## Calculated lattice parameter b and mean nearest-neighbour distance for crystals of space group Fmm2 that contain selenium

Listed below are the lattice parameter b and mean nearest-neighbour distance of 7 crystals of space group Fmm2 that contain selenium, as calculated with SevenNet-0 in SevenNet 0.13.0.

```
crystal        b (Å)  mean nearest-neighbour distance (Å)
Li2NbSe2      8.9708                                2.543
Mg2Zn2TeSe3   8.4667                                2.546
Ag2HgGeSe2S2  8.4127                                2.429
CdAg2GeSe2S2  8.3767                                2.426
MgAg2GeSe2S2  8.2083                                2.413
ZnAg2GeSe2S2  8.0288                                2.402
MgCu2SiSe2S2  7.8716                                2.281
```

On the whole, a larger lattice parameter b tends to come with a larger mean nearest-neighbour distance. An exception: Li2NbSe2 has a lattice parameter b of 8.9708 Å and Mg2Zn2TeSe3 one of 8.4667 Å, so the lattice parameter b of Li2NbSe2 is larger. Even so, the mean nearest-neighbour distance of Li2NbSe2 (2.543 Å) is smaller than that of Mg2Zn2TeSe3 (2.546 Å). The largest lattice parameter b in the table belongs to Li2NbSe2, with 8.9708 Å, and the smallest to MgCu2SiSe2S2, with 7.8716 Å.